Change in volume per atom and distance to the site's neighbours of point defects in crystals that contain tellurium: calculated values

For 12 point defects in crystals that contain tellurium, the change in volume per atom and distance to the site's neighbours were calculated with rev-vdW-DF2, using CP2K, and are listed below.

| crystal | crystal structure | defect | change in volume (%) | mean distance to neighbours (Å) |
|---|---|---|---|---|
| Ge3SnTe3Se | Pm | Ag-doped, cell of 32 atoms | -2.31 | 3.0729 |
| BiSbTe3 | P3m1 | 11.1% As | -4.18 | 3.0601 |
| Sn3PbTe4 | Cmmm | As-doped, cell of 32 atoms | -1.83 | 3.0280 |
| Ge2TeS | Pm | 12.5% Sb | -0.87 | 2.9371 |
| Ti2Ge2Te5 | P-3m1 | 25% Al | -0.82 | 2.9292 |
| Ge2BiSbTe5 | R3m | 5% As | -1.38 | 2.7917 |
| PtTeSe | C2/m | 12.5% In | 1.32 | 2.7753 |
| MoTe2 | P6_3/mmc | W-doped, +1% biaxial strain in the (0001) plane, cell of 24 atoms | 0.07 | 2.7540 |
| PtTeS | P-3m1 | Sb-doped, cell of 24 atoms | -0.21 | 2.7066 |
| ZrMoTe4 | P-6m2 | 2.78% Br | -0.20 | 2.6889 |
| HgCdTe2 | P-4m2 | As-doped, cell of 32 atoms | -1.62 | 2.6246 |
| W2TeS3 | R3m | 16.7% Cl | 0.83 | 2.5858 |

Of all entries, Ag-doped Ge3SnTe3Se has the largest distance to the site's neighbours (3.0729 Å) and W2TeS3 with 16.7% Cl the smallest distance to the site's neighbours (2.5858 Å). Across the table, the change in volume per atom mostly decreases as the distance to the site's neighbours increases. Compared with As-doped HgCdTe2, PtTeSe with 12.5% In has a larger distance to the site's neighbours (2.7753 Å against 2.6246 Å) but a change in volume per atom that is larger (1.32 % against -1.62 %). This pair runs against the tendency. A mean distance to the site's neighbours of 2.9327 Å is found for the 4 crystals that contain germanium, compared with 2.7779 Å for the rest. Ge2BiSbTe5 with 5% As and PtTeSe with 12.5% In have nearly the same distance to the site's neighbours (2.7917 Å and 2.7753 Å) but clearly different changes in volume per atom (-1.38 % and 1.32 %).